## Calculated maximum shift of a host atom and outward shift of the neighbours for point defects in crystals that contain oxygen

Listed are 11 point defects in crystals that contain oxygen. For each, maximum shift of a host atom and outward shift of the neighbours were calculated with MACE-MPA-0, using MACE.

```
crystal     crystal structure                                      defect  max. shift of a host atom (Å)  mean outward shift of neighbours (Å)
Ba2CuHgO4              P4/mmm                Hg vacancy, cell of 31 atoms                            0.7                                 0.680
Ba4Cu2S3O3                 Cm  Ba vacancy (site 4 of 4), cell of 35 atoms                            0.8                                 0.314
ZrTiPb2O6                Amm2  O vacancy (next to 2 Ti), cell of 29 atoms                            0.3                                 0.249
Mg2ZnO3                    Cc                Zn vacancy, cell of 35 atoms                            0.4                                 0.217
In5CuO8                 F-43m  In vacancy (6-fold site), cell of 27 atoms                            0.5                                 0.215
ScInCdO4                 Imma         In-on-Sc antisite, cell of 28 atoms                            0.1                                 0.058
Ba2TaFeO6              P4/mmm                Ba vacancy, cell of 29 atoms                            0.2                                 0.038
Al2O3                    R-3c                 O vacancy, cell of 39 atoms                            0.2                                −0.061
TaVO5                  P4/nmm          V-on-Ta antisite, cell of 28 atoms                            0.2                                −0.079
MgZn2O3                  P3m1   O vacancy (site 3 of 6), cell of 35 atoms                            0.2                                −0.157
Ga2CdO4                spinel         Ga-on-Cd antisite, cell of 28 atoms                            0.2                                −0.212
```

A larger outward shift of the neighbours mostly goes with a larger maximum shift of a host atom. One exception: outward shift of the neighbours is 0.058 Å for the In-on-Sc antisite in ScInCdO4 and −0.079 Å for the V-on-Ta antisite in TaVO5, while maximum shift of a host atom is 0.1 Å for the In-on-Sc antisite in ScInCdO4 and 0.2 Å for the V-on-Ta antisite in TaVO5, so the maximum shift of a host atom of the In-on-Sc antisite in ScInCdO4 is smaller despite its larger outward shift of the neighbours. Likewise, the O vacancy in ZrTiPb2O6 (outward shift of the neighbours 0.249 Å, maximum shift of a host atom 0.3 Å) and the In vacancy in In5CuO8 (outward shift of the neighbours 0.215 Å, maximum shift of a host atom 0.5 Å) do not follow the tendency: the O vacancy in ZrTiPb2O6 has the larger outward shift of the neighbours, but its maximum shift of a host atom is smaller. Mean outward shift of the neighbours: 0.403 Å for the 3 crystals that contain copper, 0.007 Å for the rest.